Table of change in volume per atom and distance to the site's neighbours for point defects in crystals that contain sulfur

The table below gives the change in volume per atom and distance to the site's neighbours of 9 point defects in crystals that contain sulfur, as calculated with r2SCAN+rVV10 in the unnamed code.

```
crystal      crystal structure                      defect  change in volume (%)  mean distance to neighbours (Å)
AgGaS2                   I-42d  Al-doped, cell of 64 atoms                  -0.1                             2.26
Cu2ZnSnS4                I-42m  Pt-doped, cell of 32 atoms                   0.2                             2.34
GaCuHg2S4                  I-4  In-doped, cell of 32 atoms                   1.0                             2.51
Hg5Te2Se2S                  Cm  Ga-doped, cell of 30 atoms                  -0.8                             2.52
GeS2                  P4_2/nmc  Br-doped, cell of 24 atoms                   3.1                             2.57
TiS2                 CdI2 type                      25% Br                   4.6                             2.63
ZnS                     P6_3mc  Sb-doped, cell of 36 atoms                   3.0                             2.75
Cd3Hg2S5                   R3m                       5% Bi                   1.9                             2.78
Hg3Bi2S2Cl8               C2/m                      25% Pb                  -0.3                             2.83
```

Of the crystals in the table, Hg3Bi2S2Cl8 with 25% Pb has the largest distance to the site's neighbours, at 2.83 Å, and Al-doped AgGaS2 the smallest, at 2.26 Å. Comparison of the distance to the site's neighbours with the change in volume per atom reveals no consistent tendency in either direction.